**Films with (001) faces: calculated work function, net spin moment per atom, surface energy and density of states near the Fermi level**

The work function, net spin moment per atom, surface energy and density of states near the Fermi level of 7 films with (001) faces are listed in the table below. All values were calculated at the PBE level with Quantum ESPRESSO 7.5.

```
crystal	crystal structure	film	work function (eV)	net moment per atom (μB)	surface energy (J/m²)	DOS within 0.2 eV of the Fermi level (states/eV per atom)
Fe2Co2Ni(001)	C2/m	5.5 Å	4.113	1.981	2.57	1.41
MnFe2(001)	Fmmm	18.1 Å	4.885	1.771	2.53	1.20
Co(001)	fcc	12.3 Å	4.647	1.734	2.52	1.18
Fe2NiPt3(001)	P2/m	13.2 Å	5.127	1.340	1.81	1.02
Fe2N(001)	Pbcn	9.5 Å	3.828	1.193	1.54	0.97
Fe2Ni(001)	I4/mmm	11.1 Å	4.623	2.025	2.51	0.93
Cs2Mo(001)	Pnma	6.3 Å	1.777	1.789	0.11	0.93
```

The surface energy of MnFe2(001) and Fe2Ni(001) is almost the same (2.53 J/m² and 2.51 J/m²), but their density of states near the Fermi level differs clearly (1.20 states/eV per atom and 0.93 states/eV per atom). A tendency for the density of states near the Fermi level to be higher in crystals whose surface energy is higher can be seen in the table. Contrary to this tendency, Fe2Ni(001) has a higher surface energy than Fe2N(001) (2.51 J/m² against 1.54 J/m²), while its density of states near the Fermi level is lower (0.93 states/eV per atom against 0.97 states/eV per atom).